Density of states near the Fermi level and Fermi velocity of crystals of space group Immm: calculated values

For 9 crystals of space group Immm, I calculated the density of states near the Fermi level and Fermi velocity with PBEsol in FLEUR. The results are in the table below. I should add that the mean atomic mass comes from the formula, not from the calculations.

```
crystal  mean atomic mass (u)  DOS within 0.2 eV of the Fermi level (states/eV per atom)  mean Fermi velocity (×10⁵ m/s)
Cu2Ru                    76.1                                                      1.031                            3.66
TiVSi2                   38.7                                                      0.632                            4.12
PtRu2                   132.4                                                      0.776                            5.08
NbVSi2                   50.0                                                      0.621                            5.35
Ta2WMo                  160.4                                                      0.693                            6.01
ZrTaSi2                  82.1                                                      0.455                            6.21
HfTaSi2                 103.9                                                      0.406                            6.52
TaNbSi2                  82.5                                                      0.469                            7.52
InSb                    118.3                                                      0.393                           12.40
```

Of the crystals in the table, InSb has the highest Fermi velocity, at 12.40 ×10⁵ m/s, and Cu2Ru has the lowest Fermi velocity, at 3.66 ×10⁵ m/s. The Fermi velocity and the density of states near the Fermi level tend to move in opposite directions: crystals with a higher Fermi velocity mostly show a lower density of states near the Fermi level. An exception can be seen in PtRu2, whose Fermi velocity (5.08 ×10⁵ m/s) is higher than that of TiVSi2 (4.12 ×10⁵ m/s), while its density of states near the Fermi level (0.776 states/eV per atom) is higher than that of TiVSi2 (0.632 states/eV per atom).